## Point defects in crystals that contain magnesium: defect formation energy, outward shift of the neighbours and gap between filled and empty levels from calculation

For each of 13 point defects in crystals that contain magnesium, the following table gives the defect formation energy, outward shift of the neighbours and gap between filled and empty levels as calculated with PBE in Quantum ESPRESSO.

| crystal | crystal structure | defect | defect formation energy (eV) | mean outward shift of neighbours (Å) | gap between filled and empty levels (eV) |
|---|---|---|---|---|---|
| Mg2Zn3CdO6 | Cm | Cd-on-Mg antisite (site 1 of 2), cell of 24 atoms | 3.53 | 0.17 | 0.66 |
| MgCdS2 | R-3m | Mg vacancy, cell of 27 atoms | 4.69 | 0.17 | 0.00 |
| Y2MgTe4 | P-6m2 | Y-on-Mg antisite, cell of 28 atoms | -0.60 | 0.10 | 0.00 |
| MgCr2O4 | spinel | Mg-on-Cr antisite, cell of 28 atoms | -1.46 | 0.08 | 0.00 |
| Mg2ZnO3 | P-3m1 | O vacancy (next to 6 Mg), +1.2% biaxial strain in the (0001) plane, cell of 23 atoms | 6.58 | 0.01 | 1.01 |
| Mg4SiGe | P4/mmm | Ge-on-Si antisite, cell of 24 atoms | -0.34 | 0.01 | 0.08 |
| MgZn5O6 | P3m1 | Mg-on-Zn antisite (site 5 of 5), cell of 36 atoms | -2.44 | -0.02 | 1.09 |
| MgCu2O4 | I4_1/a | Cu-on-Mg antisite, cell of 28 atoms | 4.96 | -0.02 | 0.14 |
| CsMgCl3 | P6_3/mmc | Cl vacancy, cell of 29 atoms | 4.28 | -0.04 | 0.75 |
| MgZnO2 | R-3m | O vacancy, cell of 27 atoms | 4.87 | -0.07 | 2.38 |
| Mg2ZnCdO4 | P4/mmm | Mg-on-Cd antisite, cell of 32 atoms | -4.40 | -0.12 | 0.40 |
| MgHgS2 | R3m | S vacancy (next to 1 Hg and 3 Mg), cell of 27 atoms | 2.33 | -0.13 | 1.08 |
| Mg2SeS | R3m | S vacancy (site 2 of 2), cell of 31 atoms | 4.37 | -0.14 | 1.45 |

A mean outward shift of the neighbours of 0.07 Å is found for the 3 entries that contain cadmium, while the remaining entries give -0.02 Å. Crystals with a larger outward shift of the neighbours tend to have a smaller gap between filled and empty levels. This does not hold for the Mg-on-Zn antisite in MgZn5O6 compared with the Mg-on-Cd antisite in Mg2ZnCdO4. With a larger outward shift of the neighbours, -0.02 Å versus -0.12 Å, the Mg-on-Zn antisite in MgZn5O6 nonetheless has a larger gap between filled and empty levels, 1.09 eV versus 0.40 eV. All defects are treated as neutral. Their energies are given for atoms exchanged with the pure elements.